Calculated density of states near the Fermi level and net spin moment per atom for crystals of four elements

Below are calculated values of the density of states near the Fermi level and net spin moment per atom for 9 crystals of four elements, obtained with PBEsol in FLEUR. The mean atomic mass listed in the table is taken from the formula rather than from the calculations.

```
crystal             DOS within 0.2 eV of the Fermi level (states/eV per atom)  mean atomic mass (u)  net moment per atom (μB)
Mn4AlGaB4 (Cmmm)                                                        0.606                  36.0                      0.11
ZrCoNiSi2 (I-4m2)                                                       0.693                  53.0                      0.12
TiTaAl3Co (Amm2)                                                        0.732                  61.4                      0.12
KVCuN2 (P-4m2)                                                          0.398                  36.3                      0.17
Sr2RuSnO6 (I4/m)                                                        0.494                  49.1                      0.20
Co2Pt2SiGe (P-6m2)                                                      0.703                 101.5                      0.26
CrFeIr4Ge2 (R-3m)                                                       0.890                 127.7                      0.86
MnFeCoNi (P2/m)                                                         1.367                  57.1                      0.98
Mn2CoPdGe2 (P-6m2)                                                      0.744                  70.1                      1.03
```

The density of states near the Fermi level tends to follow the mean atomic mass, being higher for most crystals whose mean atomic mass is higher. Co2Pt2SiGe and MnFeCoNi go against this tendency: with a mean atomic mass of 101.5 u, Co2Pt2SiGe exceeds MnFeCoNi (57.1 u) in this respect, yet its density of states near the Fermi level, 0.703 states/eV per atom, is lower than that of MnFeCoNi, 1.367 states/eV per atom. The density of states near the Fermi level is highest for MnFeCoNi (1.367 states/eV per atom) and lowest for KVCuN2 (0.398 states/eV per atom). The mean density of states near the Fermi level is 0.906 states/eV per atom among the 3 crystals that contain manganese and 0.652 states/eV per atom among those that do not.